All of the numbers in the following table come from calculations with PBE, run in GPAW. They give the minimum direct gap and mean nearest-neighbour distance of 10 crystals that contain arsenic.

```
crystal    structure  minimum direct gap (eV)  mean nearest-neighbour distance (Å)
ZnCdAs4         F222                     0.68                               2.5319
B3SbAs2         Imm2                     1.42                               2.1107
Al2GaAsP2       P3m1                     1.53                               2.4102
Al4SbAs3       I-42m                     1.12                               2.5109
PbAs2O6        P-31m                     2.50                               1.9537
Mg2As2O7        C2/m                     3.05                               1.7796
GaAlAs2          R3m                     0.68                               2.4871
Al5Ga3As8       P3m1                     0.80                               2.4860
AlGa3AsP3         Cm                     1.33                               2.4058
KAs4ClO6      P6/mmm                     3.19                               2.0974
```

If we sort the table by mean nearest-neighbour distance, ZnCdAs4 comes out on top with 2.5319 Å, and Mg2As2O7 sits at the bottom with 1.7796 Å. In most cases, the crystal with the larger mean nearest-neighbour distance of a pair is also the one whose minimum direct gap is smaller, so one property tends to fall as the other rises. An exception can be found in Al2GaAsP2 and B3SbAs2. With 2.4102 Å, Al2GaAsP2 has a larger mean nearest-neighbour distance than B3SbAs2 with 2.1107 Å, yet its minimum direct gap (1.53 eV) is larger than the minimum direct gap of B3SbAs2 (1.42 eV).